### Density, minimum optical phonon frequency and mean nearest-neighbour distance for a set of crystals that contain indium

The density, minimum optical phonon frequency and mean nearest-neighbour distance of 10 crystals that contain indium are collected here. Each value is the result of a calculation with PET-OMAD-S in UPET.

```
crystal      structure  density (g/cm³)  min. optical phonon at Γ (cm⁻¹)  mean nearest-neighbour distance (Å)
AlGa2In2As5       Imm2             5.14                               43                                 2.50
In3As2P           Imm2             5.33                               52                                 2.58
Y2InPdSi4       P4/mmm             5.85                              -64                                 2.88
AlGa2In2N5       I-4m2             6.09                               84                                 1.99
InMo3S3         P6_3/m             6.23                               43                                 2.55
Zn2InAuSe4       I-42m             6.39                               10                                 2.49
YSc2In2N5         Immm             6.42                              104                                 2.27
AlIn4Sb4As        P4mm             6.61                              -25                                 2.89
GaIn3Te4          Pmmm             6.86                               32                                 3.01
In7Au4Sb          Amm2            10.05                               25                                 2.82
```

YSc2In2N5 has the highest minimum optical phonon frequency in the table, 104 cm⁻¹. The lowest minimum optical phonon frequency belongs to Y2InPdSi4, at -64 cm⁻¹. There is a broad trend in the table. A larger mean nearest-neighbour distance tends to go with a lower minimum optical phonon frequency, though not in every case. Compare In3As2P with Zn2InAuSe4. With 2.58 Å against 2.49 Å, In3As2P has the larger mean nearest-neighbour distance. Its minimum optical phonon frequency, however, is higher, at 52 cm⁻¹ against 10 cm⁻¹. GaIn3Te4 and Y2InPdSi4 also go against the tendency. GaIn3Te4 has the larger mean nearest-neighbour distance (3.01 Å against 2.88 Å), yet its minimum optical phonon frequency is higher than that of Y2InPdSi4: 32 cm⁻¹ against -64 cm⁻¹.

Negative values in the table are imaginary frequencies, written with a minus sign. Where one appears, the structure is not stable as given.